Gathered in the table are 12 films that contain magnesium, together with their minimum direct gap and ionisation energy as calculated with GPAW using HSE06@PBE. The structures had been optimised beforehand with r2SCAN, a different method from that of the present calculations.

```
crystal	crystal structure	film	minimum direct gap (eV)	ionisation energy (eV)
Mg2Ge(111)	antifluorite	3.7 Å	1.216	3.807
KMgBi(100)	P4/nmm	12.2 Å	0.897	3.830
MgPbS2(010)	Pmmn	14.2 Å	2.228	4.965
Mg2PCl(11-20)	P-6m2	11.2 Å	2.470	5.433
MgSnAs2(110)	I-42d	4.3 Å	1.962	5.840
MgS(001)	rock salt	10.4 Å	4.343	6.232
MgCdS2(11-20)	P3m1	8.2 Å	3.452	7.015
MgZn2Cd3O6(10-10)	P31m	10.1 Å	2.291	7.016
MgZnO2(010)	Cm	6.5 Å	3.872	7.098
BaMgC2O6(11-20)	R-3m	7.5 Å	5.738	7.818
NaMgF3(001)	Pnma	5.3 Å	7.848	9.590
MgF2(101)	rutile	7.7 Å	8.301	10.174
```

Taken together, the entries show the minimum direct gap growing with the ionisation energy in most cases, so that a higher ionisation energy mostly goes with a larger minimum direct gap. A counterexample is provided by MgZn2Cd3O6(10-10), whose ionisation energy is higher than that of MgS(001) (7.016 eV against 6.232 eV) while its minimum direct gap is smaller (2.291 eV against 4.343 eV). The minimum direct gap spans the range from 0.897 eV for KMgBi(100) to 8.301 eV for MgF2(101).